Point defects in crystals that contain silver: calculated maximum shift of a host atom and defect formation energy

The table below lists the maximum shift of a host atom and defect formation energy of 13 point defects in crystals that contain silver, all calculated with MACE-MPA-0 in MACE.

```
crystal     crystal structure                                                                        defect  max. shift of a host atom (Å)  defect formation energy (eV)
AgGaS2                  I-42d                                                   S vacancy, cell of 31 atoms                          1.131                           2.3
Al3Ag                    C2/m                          Al vacancy (next to 4 Ag and 8 Al), cell of 35 atoms                          0.084                           0.2
Al3NiAg2               P4/mmm                                              H interstitial, cell of 25 atoms                          0.131                           0.8
Li2AlAgN2              Pmn2_1                                             Al interstitial, cell of 25 atoms                          2.323                          -1.0
Na2CuAgO4                Amm2  Cu-on-Ag antisite, +0.5% biaxial strain in the (100) plane, cell of 32 atoms                          0.180                          -1.4
Ta2Cu3Ag                 P3m1                                           Ta-on-Ag antisite, cell of 24 atoms                          0.147                           0.9
LiYAgP2                  Pmmm                                            Y-on-Li antisite, cell of 30 atoms                          0.288                           0.5
SrAg2Ge2               I4/mmm                                                  Ag vacancy, cell of 24 atoms                          0.101                           0.7
Li2Cd4AgAu                R3m                                           Li-on-Ag antisite, cell of 32 atoms                          0.331                          -0.6
Mg14AgSb                P-6m2                                             Mg interstitial, cell of 33 atoms                          2.243                           1.3
Ga2Ag                  P4/mmm                                                  Ga vacancy, cell of 23 atoms                          0.390                           0.5
BaAlAgH6                F-43m                                                  Ag vacancy, cell of 35 atoms                          0.128                          -0.9
Ag3Sn                    Pmmn                                           Ag-on-Sn antisite, cell of 32 atoms                          0.052                           0.0
```

Sorting the crystals by defect formation energy leaves the maximum shift of a host atom scattered, so within this table the two are not clearly related. The maximum shift of a host atom is largest for the Al interstitial in Li2AlAgN2, at 2.323 Å, and smallest for the Ag-on-Sn antisite in Ag3Sn, at 0.052 Å. Each defect is neutral, and its energy is calculated for atoms exchanged with the pure elements.